**A comparison of maximum shift of a host atom and outward shift of the neighbours in zinc vacancies**

This section looks at 18 zinc vacancies. For each of them, the maximum shift of a host atom and outward shift of the neighbours were calculated with Stillinger-Weber, using LAMMPS.

```
crystal     crystal structure                                                                             defect  max. shift of a host atom (Å)  mean outward shift of neighbours (Å)
Zn3SeS2                   R3m                                         Zn vacancy (site 1 of 6), cell of 35 atoms                          0.036                                   0.0
Zn4TeSeS2                  Pm                                         Zn vacancy (site 2 of 4), cell of 31 atoms                          0.158                                   0.0
Zn2Cd2SeS3               P3m1                                Zn vacancy (next to 3 S and 1 Se), cell of 31 atoms                          0.193                                   0.1
Zn3Cd3SeS5                 Cm                                         Zn vacancy (site 1 of 3), cell of 23 atoms                          0.198                                   0.1
Zn2TeS                   P3m1                                Zn vacancy (next to 3 S and 1 Te), cell of 35 atoms                          0.244                                   0.2
Zn6TeSeS4                P3m1                                         Zn vacancy (site 4 of 6), cell of 35 atoms                          0.282                                  -0.2
Zn3CdS4                  P3m1                                         Zn vacancy (site 2 of 3), cell of 31 atoms                          0.338                                  -0.3
Zn3Cd2S5                  R3m                                         Zn vacancy (site 3 of 3), cell of 29 atoms                          0.341                                  -0.3
Zn3HgS4                    Pm  Zn vacancy (site 3 of 3), +2% biaxial strain in the (010) plane, cell of 31 atoms                          0.347                                  -0.3
Zn4CdTe4Se                R3m                                         Zn vacancy (site 1 of 4), cell of 29 atoms                          0.380                                  -0.3
Zn5Se4S                   R3m                                         Zn vacancy (site 5 of 5), cell of 29 atoms                          0.381                                  -0.4
ZnTe                     Imm2                Zn vacancy, −3% biaxial strain in the (110) plane, cell of 31 atoms                          0.392                                  -0.4
Zn4Te3Se                  R3m                                         Zn vacancy (site 4 of 4), cell of 31 atoms                          0.414                                  -0.4
Zn7HgSe2S6                 Cm                                         Zn vacancy (site 5 of 7), cell of 31 atoms                          0.427                                  -0.2
ZnCdTe2                 P-4m2                                                       Zn vacancy, cell of 31 atoms                          0.429                                  -0.4
Zn5Te2Se2S                R3m                                        Zn vacancy (next to 4 Te), cell of 29 atoms                          0.435                                  -0.4
Zn2CdHgS4                P3m1                                         Zn vacancy (site 2 of 2), cell of 31 atoms                          0.633                                  -0.2
ZnCdHgTe3                P3m1             Zn vacancy, −2.4% biaxial strain in the (0001) plane, cell of 23 atoms                          0.999                                  -0.3
```

The outward shift of the neighbours and the maximum shift of a host atom tend to move in opposite directions, so a larger outward shift of the neighbours usually comes with a smaller maximum shift of a host atom. An exception is the Zn vacancy in Zn2CdHgS4: its outward shift of the neighbours is larger than that of the Zn vacancy in Zn5Se4S (-0.2 Å against -0.4 Å), yet its maximum shift of a host atom is larger (0.633 Å against 0.381 Å).